This table gives mean nearest-neighbour distance and density for 14 crystals of space group P3m1. Calculations done in VASP at the PBE+D3(BJ) level. Not computed: mean atomic mass. It is fixed by the formula.

| crystal | mean atomic mass (u) | mean nearest-neighbour distance (Å) | density (g/cm³) |
|---|---|---|---|
| Pt3Te2Se3S | 123.27 | 2.5578 | 9.847 |
| Ta2Te3S | 129.46 | 2.6845 | 9.056 |
| ReMoSe3S | 91.86 | 2.4787 | 8.064 |
| Bi5AsTe5Se4 | 138.25 | 2.9657 | 7.669 |
| Nb3WTeSe7 | 95.25 | 2.5959 | 7.379 |
| ZrWTeS3 | 83.14 | 2.5450 | 6.750 |
| Hf3SnSe5S3 | 95.43 | 2.6138 | 6.714 |
| In8Se3S | 98.96 | 2.8819 | 6.308 |
| Sn3TeSe5 | 97.62 | 2.7626 | 6.132 |
| Nb2WMoS8 | 60.17 | 2.4331 | 5.553 |
| GaInSbAs | 95.31 | 2.6107 | 5.494 |
| GaInSeS | 73.89 | 2.5084 | 4.839 |
| AlB2As3 | 45.56 | 2.1540 | 4.695 |
| Al4Te2SeS | 59.27 | 2.5169 | 3.707 |

Most crystals here follow one pattern. The larger the mean nearest-neighbour distance, the higher the mean atomic mass. A few break it. One case that does not fit: Hf3SnSe5S3 against Pt3Te2Se3S. The mean nearest-neighbour distance of Hf3SnSe5S3 is larger (2.6138 Å against 2.5578 Å). Its mean atomic mass is lower (95.43 u against 123.27 u).